# The mean nearest-neighbour distance and density of crystals that contain rhodium

The unnamed code was used to compute the mean nearest-neighbour distance and density of 10 crystals that contain rhodium with PBE. The table collects the results. Unlike the other values, the mean atomic mass is fixed by the formula alone.

```
crystal,structure,mean nearest-neighbour distance (Å),mean atomic mass (u),density (g/cm³)
NiRhPb4,I422,2.919,165,12.1
Pt3Rh,Cu3Au type,2.783,172,18.7
RhIr3,C2/m,2.716,170,19.6
Rh3Mo,P6_3/mmc,2.698,101,11.8
Al3RhRu2,Pmmm,2.594,64,7.9
Al6NiRh3Ir2,Pmmm,2.569,76,9.4
Al6NiRh3IrRu,Fmmm,2.563,69,8.5
NiCu2Rh,Pmm2,2.560,72,9.7
LiRh2Si2,P4/mbm,2.506,54,6.5
LuRh3B2,P6/mmm,2.356,84,10.7
```

Sort the crystals by mean nearest-neighbour distance, and the mean atomic mass mostly climbs along with it. The tendency does not hold for Al3RhRu2 and LuRh3B2. With 2.594 Å against 2.356 Å, Al3RhRu2 has the larger mean nearest-neighbour distance, but with 64 u against 84 u, its mean atomic mass is lower. RhIr3 and Rh3Mo have nearly the same mean nearest-neighbour distance, 2.716 Å and 2.698 Å. Their mean atomic mass differs clearly, though: 170 u against 101 u.